The table below lists the density, minimum direct gap and formation energy of 14 crystals of space group C2/m that contain sulfur, all calculated with HSE06 in the unnamed plane-wave code.

```json
[
  {"crystal": "Ba5SeS4", "density (g/cm³)": 4.4, "minimum direct gap (eV)": 3.163, "formation energy (eV/atom)": -2.310},
  {"crystal": "Ca5SeS4", "density (g/cm³)": 2.9, "minimum direct gap (eV)": 3.704, "formation energy (eV/atom)": -2.301},
  {"crystal": "CdSn5S6", "density (g/cm³)": 5.1, "minimum direct gap (eV)": 0.732, "formation energy (eV/atom)": -0.395},
  {"crystal": "Mg5SeS4", "density (g/cm³)": 3.0, "minimum direct gap (eV)": 3.509, "formation energy (eV/atom)": -1.547},
  {"crystal": "Mg5CdS6", "density (g/cm³)": 3.3, "minimum direct gap (eV)": 3.083, "formation energy (eV/atom)": -1.425},
  {"crystal": "SnPb3S4", "density (g/cm³)": 6.9, "minimum direct gap (eV)": 0.519, "formation energy (eV/atom)": -0.512},
  {"crystal": "Pb5SeS4", "density (g/cm³)": 7.6, "minimum direct gap (eV)": 0.846, "formation energy (eV/atom)": -0.575},
  {"crystal": "Pb7Se2S5", "density (g/cm³)": 7.7, "minimum direct gap (eV)": 0.831, "formation energy (eV/atom)": -0.576},
  {"crystal": "CdPb5S6", "density (g/cm³)": 7.2, "minimum direct gap (eV)": 1.416, "formation energy (eV/atom)": -0.572},
  {"crystal": "YS2", "density (g/cm³)": 3.7, "minimum direct gap (eV)": 3.150, "formation energy (eV/atom)": -1.966},
  {"crystal": "Mg6Se5S", "density (g/cm³)": 4.0, "minimum direct gap (eV)": 2.886, "formation energy (eV/atom)": -1.428},
  {"crystal": "AlWS4", "density (g/cm³)": 5.0, "minimum direct gap (eV)": 1.125, "formation energy (eV/atom)": -0.703},
  {"crystal": "Sc2S3", "density (g/cm³)": 2.9, "minimum direct gap (eV)": 2.322, "formation energy (eV/atom)": -2.118},
  {"crystal": "BaW2S6", "density (g/cm³)": 5.1, "minimum direct gap (eV)": 1.573, "formation energy (eV/atom)": -0.901}
]
```

The 4 crystals that contain lead had a mean density of 7.3 g/cm³. The others had a mean of 3.9 g/cm³. The table showed a tendency for the density to be lower in crystals whose minimum direct gap was larger. Ba5SeS4 and Sc2S3 were one exception. Although Ba5SeS4 had the larger minimum direct gap (3.163 eV, against 2.322 eV for Sc2S3), its density of 4.4 g/cm³ was higher than the 2.9 g/cm³ of Sc2S3.